## Computed density of states near the Fermi level, surface energy, work function and mean nearest-neighbour distance of selected films that contain silicon

The density of states near the Fermi level, surface energy, work function and mean nearest-neighbour distance given here for 12 films that contain silicon are calculated values (PBEsol, the unnamed code).

\begin{tabular}{lrrrrrr}
\hline
crystal & crystal structure & film & DOS within 0.2 eV of the Fermi level (states/eV per atom) & surface energy (J/m²) & work function (eV) & mean nearest-neighbour distance (Å) \\
\hline
Si3C(11-20) & R3m & 5.1 Å & 0.36 & 1.18 & 5.09 & 1.977 \\
CoNiSi2(001) & P2\_1 & 13.3 Å & 0.48 & 1.52 & 4.83 & 2.295 \\
PtSi(001) & Pnma & 11.8 Å & 0.29 & 1.71 & 4.77 & 2.403 \\
HfCo2Si2(100) & I4/mmm & 3.7 Å & 0.86 & 2.62 & 4.76 & 2.304 \\
TiSi2(110) & Fddd & 6.2 Å & 0.49 & 2.40 & 4.72 & 2.403 \\
NiSi2(110) & fluorite & 15.2 Å & 0.28 & 1.32 & 4.70 & 2.298 \\
TiVSi4(010) & Amm2 & 6.9 Å & 0.52 & 2.02 & 4.55 & 2.440 \\
MoSiGe(110) & I4mm & 4.6 Å & 0.74 & 2.11 & 4.31 & 2.512 \\
TiSiGe(100) & Fdd2 & 3.7 Å & 0.65 & 1.86 & 3.99 & 2.485 \\
Sc2Pt3Si2(010) & Pbam & 4.3 Å & 0.69 & 1.96 & 3.85 & 2.512 \\
ZrHfSi2(001) & P2\_1/c & 12.2 Å & 0.59 & 2.39 & 3.25 & 2.544 \\
Zr2SiGe(010) & Pmn2\_1 & 14.0 Å & 0.51 & 2.29 & 2.75 & 2.609 \\
\hline
\end{tabular}

Crystals with a larger mean nearest-neighbour distance tend to have a smaller work function, although not without exception. Although the mean nearest-neighbour distance of PtSi(001) (2.403 Å) is larger than that of NiSi2(110) (2.298 Å), the work function of PtSi(001) (4.77 eV) is larger than that of NiSi2(110) (4.70 eV). Si3C(11-20) has the largest work function of all entries, 5.09 eV, while Zr2SiGe(010) has the smallest work function, 2.75 eV. For the 3 crystals that contain germanium, the mean work function is 3.68 eV. For the remaining crystals it is 4.50 eV.